## Table of mean nearest-neighbour distance and surface energy for films with (100) faces

The values in this table are calculated mean nearest-neighbour distance and surface energy for 13 films with (100) faces, obtained with SevenNet-l3i5 as implemented in SevenNet 0.13.0.

\begin{tabular}{lrrrr}
\hline
crystal & crystal structure & film & mean nearest-neighbour distance (Å) & surface energy (J/m²) \\
\hline
TiO2(100) & rutile & 4.6 Å & 1.824 & 0.6 \\
Ga2O3(100) & C2/m & 18.2 Å & 1.885 & 0.4 \\
ZrTiO4(100) & I-4m2 & 3.9 Å & 1.918 & 0.5 \\
ZrHfO4(100) & Pmmn & 7.2 Å & 2.034 & 0.9 \\
ZrO2(100) & P4\_2/mnm & 12.3 Å & 2.058 & 1.1 \\
Zr2Ti3N5(100) & C2/m & 18.0 Å & 2.101 & 2.4 \\
HfNiSi2(100) & Pmn2\_1 & 7.7 Å & 2.423 & 1.3 \\
TaNi3(100) & Pmmn & 4.2 Å & 2.445 & 1.5 \\
Ru2SiGe(100) & P2\_1 & 4.8 Å & 2.465 & 1.5 \\
FeCoTe2(100) & Imm2 & 9.8 Å & 2.515 & 0.5 \\
TiMo(100) & Cmmm & 6.3 Å & 2.635 & 2.1 \\
Al2Ga(100) & C2/m & 14.1 Å & 2.803 & 0.4 \\
TlBiSeS(100) & C2/m & 7.5 Å & 2.933 & 0.1 \\
\hline
\end{tabular}

Of all entries, Zr2Ti3N5(100) has the highest surface energy (2.4 J/m²) and TlBiSeS(100) the lowest (0.1 J/m²). The mean nearest-neighbour distance and the surface energy show no clear relation in this table.